The table lists the calculated static permittivity, electronic permittivity and lattice parameter a of 6 crystals of space group Pm-3m that contain chlorine. All values were obtained with r2SCAN in the unnamed code.

| crystal | static relative permittivity | electronic relative permittivity | a (Å) |
|---|---|---|---|
| K4BrCl3 | 5 | 2.30 | 6.38 |
| K4Br3Cl | 5 | 2.39 | 6.54 |
| Na3ClO | 15 | 2.65 | 4.47 |
| Li4BrCl3 | 18 | 2.92 | 5.22 |
| Ag4BrCl3 | 12 | 4.69 | 5.61 |
| Ag4Br3Cl | 14 | 5.04 | 5.73 |

The lattice parameter a is largest for K4Br3Cl, at 6.54 Å, and smallest for Na3ClO, at 4.47 Å. In most cases, a higher static permittivity goes with a smaller lattice parameter a. The tendency does not hold for Li4BrCl3 compared with Na3ClO. Although the static permittivity of Li4BrCl3 is higher, at 18 against 15, its lattice parameter a of 5.22 Å is larger than the 4.47 Å of Na3ClO.